Worked example with nitrogen interstitials: gap between filled and empty levels and maximum atomic spin moment

Below you will find 10 nitrogen interstitials. Their gap between filled and empty levels and maximum atomic spin moment were calculated with PBE, and CP2K was the program used. The structures used here were relaxed beforehand with a different method, PBEsol.

```
crystal     crystal structure                            defect  gap between filled and empty levels (eV)  max. spin moment of an atom (μB)
Si2GeN4                P2_1/m  N interstitial, cell of 29 atoms                                      1.41                             0.879
AlGaPN                   P3m1  N interstitial, cell of 37 atoms                                      0.00                             0.694
GaN                  wurtzite  N interstitial, cell of 37 atoms                                      0.02                             0.656
ScAl2In3N6                 Cm  N interstitial, cell of 37 atoms                                      0.50                             0.650
YAl4GaN6                   Cm  N interstitial, cell of 37 atoms                                      0.00                             0.609
Mg4HfN4                 P-43m  N interstitial, cell of 37 atoms                                      0.25                             0.532
Si3N4                    P31c  N interstitial, cell of 29 atoms                                      0.73                             0.526
MgGeN2                    R3m  N interstitial, cell of 29 atoms                                      0.25                             0.429
Sc2AlGaN4                P3m1  N interstitial, cell of 33 atoms                                      0.33                             0.393
GaAlN2                   R-3m  N interstitial, cell of 33 atoms                                      0.00                             0.245
```

It is worth checking whether maximum atomic spin moment and gap between filled and empty levels are related. For these crystals, no clear link can be seen. Splitting the table into two groups helps. Those that contain gallium, 5 crystals in all, average 0.07 eV in gap between filled and empty levels, compared with 0.63 eV for the rest.